# The shear modulus, elastic constant C12 and elastic constant C13 of crystals that contain aluminium

The following table holds the shear modulus, elastic constant C12 and elastic constant C13 of 10 crystals that contain aluminium. Each value was obtained from an optPBE-vdW calculation in VASP 6.6.1.

| crystal | shear modulus (GPa) | C12 (GPa) | C13 (GPa) |
|---|---|---|---|
| NaAlTe2 (I-42d) | 7.48 | 20.03 | 20.95 |
| NaZn2AlTe4 (I-42m) | 11.81 | 27.49 | 29.27 |
| AlAuTe2 (I-42d) | 17.32 | 39.99 | 40.68 |
| Zn2AlAgTe4 (I-42m) | 18.20 | 33.31 | 34.34 |
| Zn2AlAuTe4 (I-42m) | 19.33 | 35.83 | 36.39 |
| ZnAlSbSe (R3m) | 26.09 | 29.17 | 26.16 |
| ZnAlPSe (R3m) | 36.79 | 42.96 | 35.28 |
| ZnAlSeN (R3m) | 48.13 | 57.15 | 52.67 |
| MnAl2 (P4/mmm) | 70.97 | 3.03 | 40.95 |
| Mn2Al (I4/mmm) | 124.61 | 113.34 | 159.60 |

Among these crystals, Mn2Al reaches the highest shear modulus. The crystal with the lowest shear modulus is NaAlTe2. The elastic constant C13 and the shear modulus mostly rise together in this table. The tendency does not hold for AlAuTe2 and ZnAlSbSe. Although the elastic constant C13 is higher for AlAuTe2, at 40.68 GPa compared with 26.16 GPa, its shear modulus of 17.32 GPa is lower than the 26.09 GPa of ZnAlSbSe. Similar elastic constants C13 need not mean similar shear moduli. For AlAuTe2 and MnAl2 the elastic constant C13 is 40.68 GPa and 40.95 GPa, while the shear modulus is 17.32 GPa and 70.97 GPa. Averaged over the 5 crystals that contain tellurium, the shear modulus is 14.83 GPa. For the remaining crystals the mean is 61.32 GPa.